## Bulk modulus, Young's modulus, mean nearest-neighbour distance and minimum optical phonon frequency for a set of crystals that contain oxygen

This table contains bulk modulus, Young's modulus, mean nearest-neighbour distance and minimum optical phonon frequency of 16 crystals that contain oxygen. The values come from SevenNet-0 calculations run in SevenNet.

\begin{tabular}{lrrrrr}
\hline
crystal & structure & bulk modulus (GPa) & Young's modulus (GPa) & mean nearest-neighbour distance (Å) & min. optical phonon at Γ (cm⁻¹) \\
\hline
MgCuO2 & Pmn2\_1 & 109.4 & 63 & 1.98 & 65.95 \\
SiO2 & P4\_12\_12 & 16.5 & 67 & 1.62 & 31.02 \\
Hf5As5O2 & C2/m & 119.8 & 71 & 2.38 & 30.16 \\
ZrTiGe2O6 & R3m & 90.3 & 76 & 1.96 & 73.93 \\
TiPbTeO2 & P4/mmm & 87.6 & 80 & 2.36 & -498.85 \\
Na2AlGaO4 & Pc & 74.8 & 94 & 1.94 & 111.02 \\
ZnPdPb2O6 & R3 & 104.4 & 100 & 2.11 & 56.81 \\
IrMoO5 & Amm2 & 176.3 & 115 & 1.91 & 81.82 \\
Zn2SiO4 & Cmmm & 160.8 & 131 & 1.83 & 80.84 \\
TiMnZnO4 & Imma & 143.4 & 134 & 2.01 & -104.13 \\
Cr3MoO8 & Cmmm & 163.9 & 151 & 1.95 & 72.12 \\
BaSrZrNbO6 & Pmmm & 152.8 & 153 & 2.24 & -30.70 \\
Y2TaNbO8 & P2 & 127.5 & 154 & 1.99 & 110.25 \\
TaNbO4 & Pmn2\_1 & 194.6 & 182 & 2.00 & 54.68 \\
TiTaNbO6 & C2/m & 198.0 & 188 & 1.99 & 33.27 \\
TiMnO4 & Cmmm & 188.6 & 211 & 1.93 & 104.35 \\
\hline
\end{tabular}

Of all entries, TiMnO4 shows the highest Young's modulus (211 GPa) and MgCuO2 the lowest (63 GPa). Young's modulus and bulk modulus tend to move together here. Crystals with a higher Young's modulus mostly show a higher bulk modulus. The tendency does not hold for Y2TaNbO8 compared with IrMoO5. With Young's modulus values of 154 GPa and 115 GPa, their bulk moduli are 127.5 GPa and 176.3 GPa, so the bulk modulus of Y2TaNbO8 is lower. Averaged over the 3 entries that contain tantalum, the Young's modulus is 175 GPa, compared with 111 GPa for the rest. Phonon frequencies below zero in this table are imaginary frequencies. They show that the structure is unstable in this form.